This table collects calculated defect formation energy and gap between filled and empty levels for 12 point defects in crystals that contain magnesium. The calculations were carried out in Quantum ESPRESSO with PBEsol.

```json
[
  {"crystal": "MgZnGa4O8", "crystal structure": "F-43m", "defect": "Ga vacancy, cell of 27 atoms", "defect formation energy (eV)": 9.34, "gap between filled and empty levels (eV)": 0.00},
  {"crystal": "MgSiO3", "crystal structure": "R3c", "defect": "Mg vacancy, cell of 39 atoms", "defect formation energy (eV)": 8.25, "gap between filled and empty levels (eV)": 0.00},
  {"crystal": "MgZn4CdO6", "crystal structure": "P2/m", "defect": "O vacancy (site 3 of 4), cell of 23 atoms", "defect formation energy (eV)": 4.16, "gap between filled and empty levels (eV)": 0.32},
  {"crystal": "Mg3TeSe2", "crystal structure": "P-3m1", "defect": "Se-on-Te antisite, cell of 54 atoms", "defect formation energy (eV)": -0.94, "gap between filled and empty levels (eV)": 0.55},
  {"crystal": "Mg2Zn4Te3S3", "crystal structure": "P3m1", "defect": "Te vacancy (site 3 of 3), cell of 35 atoms", "defect formation energy (eV)": 2.89, "gap between filled and empty levels (eV)": 0.56},
  {"crystal": "Mg4HfTiO8", "crystal structure": "P222_1", "defect": "O vacancy (site 1 of 4), cell of 27 atoms", "defect formation energy (eV)": 6.53, "gap between filled and empty levels (eV)": 0.84},
  {"crystal": "MgGa4CdO8", "crystal structure": "F-43m", "defect": "O vacancy (next to 3 Ga and 1 Mg), cell of 27 atoms", "defect formation energy (eV)": 5.42, "gap between filled and empty levels (eV)": 0.90},
  {"crystal": "MgCdSe2", "crystal structure": "I-42d", "defect": "Mg-on-Cd antisite, cell of 32 atoms", "defect formation energy (eV)": -1.31, "gap between filled and empty levels (eV)": 1.56},
  {"crystal": "Mg3H2Cl4", "crystal structure": "I4/mmm", "defect": "Mg vacancy (6-fold site), cell of 35 atoms", "defect formation energy (eV)": 5.47, "gap between filled and empty levels (eV)": 1.63},
  {"crystal": "Mg4Zn3O7", "crystal structure": "Cm", "defect": "O vacancy (site 1 of 7), cell of 27 atoms", "defect formation energy (eV)": 4.49, "gap between filled and empty levels (eV)": 1.80},
  {"crystal": "MgScGaO4", "crystal structure": "R3m", "defect": "O vacancy (next to 1 Ga and 3 Sc), cell of 27 atoms", "defect formation energy (eV)": 4.85, "gap between filled and empty levels (eV)": 2.27},
  {"crystal": "MgGeO3", "crystal structure": "R-3", "defect": "O vacancy, cell of 39 atoms", "defect formation energy (eV)": 5.01, "gap between filled and empty levels (eV)": 2.65}
]
```

The Ga vacancy in MgZnGa4O8 comes out with the highest defect formation energy in the table, 9.34 eV, whilst the Mg-on-Cd antisite in MgCdSe2 has the lowest defect formation energy, -1.31 eV. The gap between filled and empty levels and the defect formation energy do not appear to be related in any obvious way here. If the table is split into the 8 crystals that contain oxygen and the remainder, the mean defect formation energy is 6.01 eV for the first group and 1.53 eV for the second.

The defect energies are for neutral defects, with atoms exchanged with the pure elements.